### Calculated effective hole mass and minimum direct gap of crystals of three elements

For 10 crystals of three elements, the table reports effective hole mass and minimum direct gap as obtained from calculations with LDA. These calculations were carried out in CP2K 2026.2. Before these calculations, all structures had been relaxed with PBE.

| crystal | structure | hole mass (mₑ) | minimum direct gap (eV) |
|---|---|---|---|
| ScAlO3 | R3c | 1.097 | 4.690 |
| ScGaO3 | R-3 | 1.542 | 4.136 |
| ScInO3 | R-3 | 1.807 | 3.113 |
| AlInO3 | P6_3/mmc | 1.447 | 2.321 |
| Mg3CdO4 | P2/m | 1.088 | 1.565 |
| TiMnO3 | R-3 | 2.549 | 1.429 |
| MgZnSe2 | R3m | 0.267 | 1.256 |
| TiSiC2 | Cm | 0.843 | 0.953 |
| Ga3InP4 | R3m | 0.162 | 0.621 |
| AlIn5P6 | Pm | 0.116 | 0.521 |

Crystals with a larger effective hole mass tend to have a larger minimum direct gap. One exception concerns TiMnO3 and ScAlO3. Of the two, TiMnO3 has the larger effective hole mass, at 2.549 mₑ compared with 1.097 mₑ. Its minimum direct gap of 1.429 eV is nevertheless smaller than the 4.690 eV found for ScAlO3. With 1.097 mₑ and 1.088 mₑ, the effective hole masses of ScAlO3 and Mg3CdO4 are close. Their minimum direct gaps of 4.690 eV and 1.565 eV are not.